# Crystals that contain osmium: transverse speed of sound, longitudinal speed of sound, shear modulus and density

Here we compare 9 crystals that contain osmium by their transverse speed of sound, longitudinal speed of sound, shear modulus and density. Every value comes from a PBEsol calculation in Quantum ESPRESSO 7.5.

```
crystal   structure  transverse speed of sound (km/s)  longitudinal speed of sound (km/s)  shear modulus (GPa)  density (g/cm³)
Os7Re         P-6m2                               3.5                                 6.0                  284            22.59
OsRe7         P-6m2                               3.1                                 5.6                  207            21.45
RuOsSi2      P4/mmm                               3.3                                 6.4                  130            11.56
OsAs2          Pnnm                               3.4                                 5.6                  127            11.14
OsP4         P2_1/c                               4.1                                 7.0                  116             6.83
OsSe2          Pa-3                               3.2                                 5.5                  116            11.07
ZrOs      CsCl type                               2.8                                 5.2                  109            13.65
Nb3Os         Pm-3n                               2.9                                 5.6                   96            11.70
SrCaOsH6      F-43m                               2.6                                 4.4                   36             5.39
```

Between SrCaOsH6, at 36 GPa, and Os7Re, at 284 GPa, lie the shear moduli of all the other crystals. Where the transverse speed of sound is higher, the shear modulus tends to be higher too. With a transverse speed of sound of 4.1 km/s, OsP4 outranks OsRe7 at 3.1 km/s. Its shear modulus, however, comes out lower: 116 GPa for OsP4 against 207 GPa for OsRe7.